# Crystals of space group Pm that contain nitrogen: maximum zone-centre phonon frequency without LO shift, minimum optical phonon frequency and formation energy

Listed below are the maximum zone-centre phonon frequency without LO shift, minimum optical phonon frequency and formation energy of 9 crystals of space group Pm that contain nitrogen. The numbers come from calculations with PET-OMAD-S as the method and UPET as the code. No calculation enters the mean atomic mass, which follows from the composition given by each formula.

```
crystal      mean atomic mass (u)  max. phonon at Γ, no LO shift (cm⁻¹)  min. optical phonon at Γ (cm⁻¹)  formation energy (eV/atom)
Ge3Sn3N8                     49.0                                850.69                            -54.3                        0.05
SiGeSnN4                     39.4                                958.26                             76.3                       -0.36
Si5PbN8                      32.8                                988.79                             71.8                       -0.74
Hf3Si2GeN8                   55.5                                940.73                            -69.6                       -1.06
Al6AsN5                      25.6                                749.33                            113.2                       -1.07
ZrSi5N8                      24.6                               1080.96                             28.4                       -1.17
Sc2Al3Ga3N8                  30.8                                771.80                             96.3                       -1.18
Sc4AlGa3N8                   33.0                                707.99                            112.9                       -1.26
Al5GaN6                      24.1                                770.69                            150.0                       -1.33
```

In the formation energy column, the top value is found for Ge3Sn3N8 and the bottom value for Al5GaN6, 0.05 eV/atom and -1.33 eV/atom respectively. Crystals with a higher minimum optical phonon frequency tend to have a lower formation energy. The minimum optical phonon frequency of SiGeSnN4 is higher than that of Hf3Si2GeN8, 76.3 cm⁻¹ compared with -69.6 cm⁻¹, and still its formation energy is higher: -0.36 eV/atom for SiGeSnN4, -1.06 eV/atom for Hf3Si2GeN8. For the 3 crystals that contain germanium, the formation energy averages -0.46 eV/atom. The others average -1.12 eV/atom. When the table shows a negative phonon frequency, this is an imaginary frequency written in the usual way. It indicates that the structure is not stable in this form.